**Crystals of three elements: longitudinal speed of sound, Young's modulus and bulk modulus**

Calculated values of longitudinal speed of sound, Young's modulus and bulk modulus are given for 19 crystals of three elements. The calculations used SevenNet-l3i5 in SevenNet.

| crystal | structure | longitudinal speed of sound (km/s) | Young's modulus (GPa) | bulk modulus (GPa) |
|---|---|---|---|---|
| TaNbN2 | Pmma | 6.844 | 415 | 324.72 |
| Ti3NbN4 | Pm-3m | 8.742 | 323 | 300.61 |
| Cr8B3C | P422 | 8.154 | 327 | 287.24 |
| VWN | R3m | 5.095 | 112 | 259.99 |
| Zr4SiO10 | R-3m | 7.326 | 149 | 234.72 |
| HfNbO4 | I4_1md | 6.426 | 187 | 212.70 |
| CeIr3B | Pm-3m | 4.014 | 106 | 197.50 |
| PdRuSi2 | Pmc2_1 | 5.741 | 150 | 176.47 |
| Fe3Co2Pd5 | C2/m | 5.046 | 164 | 171.03 |
| Ni2SiGe | P2_1/m | 5.636 | 125 | 162.58 |
| Zn3CdO4 | Pm-3m | 5.801 | 146 | 159.62 |
| AlB2P3 | Imm2 | 9.326 | 184 | 152.31 |
| V6AlIn | Pm-3 | 5.287 | 74 | 139.69 |
| Si3GeC2 | Imm2 | 7.637 | 179 | 118.34 |
| TiVGe4 | F222 | 5.123 | 135 | 112.72 |
| BaTiO3 | R3m | 5.012 | 98 | 94.49 |
| CaIrS3 | Cmcm | 4.660 | 78 | 85.90 |
| ZrSnS4 | Pc | 4.325 | 60 | 51.70 |
| Cs3KBr4 | Im-3m | 2.412 | 17 | 14.15 |

The highest longitudinal speed of sound belongs to AlB2P3 and the lowest longitudinal speed of sound to Cs3KBr4. Where the longitudinal speed of sound is higher, the Young's modulus is mostly higher too. For Ni2SiGe and Fe3Co2Pd5 the order is different: Ni2SiGe has the higher longitudinal speed of sound (5.636 km/s versus 5.046 km/s), while its Young's modulus (125 GPa) is lower than that of Fe3Co2Pd5 (164 GPa). Splitting the table, the 3 crystals that contain niobium give a mean longitudinal speed of sound of 7.337 km/s, and the rest give 5.662 km/s.